For 9 crystals of four elements, the band gap and effective hole mass were calculated with PW91 in ABINIT 10.8.3, and the results are collected in the following table. The geometries had been obtained in advance by relaxation with PBEsol. Unlike the other quantities, the mean atomic mass follows from the formula and is not a calculated result.

```
crystal,mean atomic mass (u),band gap (eV),hole mass (mₑ)
MgZn2CdTe4 (Cm),97,1.22,0.25
Mg2ZnCdTe4 (P3m1),92,1.18,0.32
MgZn2CdSe4 (Cm),73,1.27,0.30
AlIn3As2P2 (Cm),73,0.61,0.12
CsTlGe2Cl6 (P4/mmm),70,0.61,0.06
CsRbGe2Cl6 (P4/mmm),58,0.63,0.07
ScGaInN3 (P3m1),45,1.64,0.68
KNa2BiF6 (Fm-3m),41,3.34,1.76
ScAl2GaN4 (P4mm),28,0.79,0.32
```

A tendency is seen for the band gap to increase with the effective hole mass: crystals with a larger effective hole mass mostly show a larger band gap. The tendency does not hold for ScAl2GaN4 and MgZn2CdTe4. Here ScAl2GaN4 has the larger effective hole mass (0.32 mₑ, against 0.25 mₑ for MgZn2CdTe4), but its band gap, 0.79 eV, is smaller than the 1.22 eV found for MgZn2CdTe4. At one end of the range lies KNa2BiF6, with an effective hole mass of 1.76 mₑ, and at the other end lies CsTlGe2Cl6, with an effective hole mass of 0.06 mₑ.

Compared with measurement, band gaps from PW91 are usually too small. Some of these crystals exist only on paper, and calculations of this kind do not show which of them can be made.